### Minimum direct gaps of crystals of space group Pmm2

Below you'll find the minimum direct gaps of 12 crystals of space group Pmm2. Everything was calculated in VASP at the r2SCAN0 level. The structures themselves were relaxed beforehand with PBE. The mean atomic mass is fixed by the formula alone and isn't an output of the calculations.

```
crystal     minimum direct gap (eV)  mean atomic mass (u)
Zr3HfO8                         7.0                  48.3
ZrTiPb2O6                       4.8                  64.9
HfTiPb2O6                       4.7                  73.7
Ti2SnPb3O9                      4.2                  65.3
TiSnPb2O6                       4.2                  67.7
AlGaIn2P4                       2.9                  56.3
Zr3HfS8                         2.7                  59.1
Ga4SbAsP2                       2.0                  67.2
AlGaIn2As4                      1.7                  78.3
AlGaIn2Sb4                      1.4                 101.7
AlGaBiP                         1.0                  84.2
AlGaBiSb                        0.2                 106.9
```

Of all the crystals listed, Zr3HfO8 comes out with the largest minimum direct gap, 7.0 eV, while AlGaBiSb has the smallest, 0.2 eV. Crystals with a higher mean atomic mass mostly have a smaller minimum direct gap. One exception is HfTiPb2O6 against Zr3HfS8: HfTiPb2O6 has the higher mean atomic mass (73.7 u versus 59.1 u), but its minimum direct gap is larger, 4.7 eV versus 2.7 eV. If you split off the 5 crystals that contain oxygen, their average minimum direct gap is 5.0 eV, compared with 1.7 eV for the others. Minimum direct gap decreases step by step as one element moves down its group: AlGaIn2P4 2.9 eV, AlGaIn2As4 1.7 eV, AlGaIn2Sb4 1.4 eV.

One caveat: whether all of these crystals can be made is not something this kind of calculation shows, and some exist only on paper.